### Band gap and volume per atom of crystals of space group Imm2

PBE calculations in Quantum ESPRESSO supplied the band gap and volume per atom of the 8 crystals of space group Imm2 in the following table.

| crystal | band gap (eV) | volume per atom (Å³) |
|---|---|---|
| TaVN2 | 0.00 | 9.858 |
| Sc3AlGaN5 | 0.89 | 10.577 |
| TaNbC2 | 0.00 | 11.610 |
| Y2Sc3In2N7 | 0.99 | 12.886 |
| ZrTiPb2O6 | 2.50 | 13.840 |
| CaZrSi2Sb2 | 0.00 | 24.218 |
| Hg4PbS5 | 0.67 | 28.643 |
| BaMnPbBi | 0.00 | 33.025 |

No clear relation between the volume per atom and the band gap appears in this table.